### Calculated band gaps of crystals of space group Cmmm that contain nitrogen

This table contains band gaps of 10 crystals of space group Cmmm that contain nitrogen. The values come from PBE calculations run in FLEUR. The geometries were taken from a previous relaxation with PBEsol. Mean atomic mass is given for reference and is fixed by the formula of each crystal.

| crystal | mean atomic mass (u) | band gap (eV) |
|---|---|---|
| Nb2W2CN3 | 75.9 | 0.0 |
| Zr2HfNbN4 | 63.7 | 0.0 |
| YInN2 | 57.9 | 0.8 |
| YScInN3 | 48.5 | 0.6 |
| Y2ScAlN4 | 38.2 | 0.4 |
| Sc3InN4 | 38.2 | 0.8 |
| ZrTi2N3 | 38.2 | 0.0 |
| Cr4CN3 | 32.8 | 0.0 |
| Sc3GaN4 | 32.6 | 0.5 |
| Sc3AlN4 | 27.2 | 0.3 |

Going down the group in Sc3AlN4 0.3 eV, Sc3GaN4 0.5 eV, Sc3InN4 0.8 eV, the band gap becomes larger each time. No clear relation between mean atomic mass and band gap is seen in this table. Cr4CN3 and Sc3GaN4 are nearly matched in mean atomic mass, at 32.8 u and 32.6 u. Their band gap values, 0.0 eV and 0.5 eV, are not.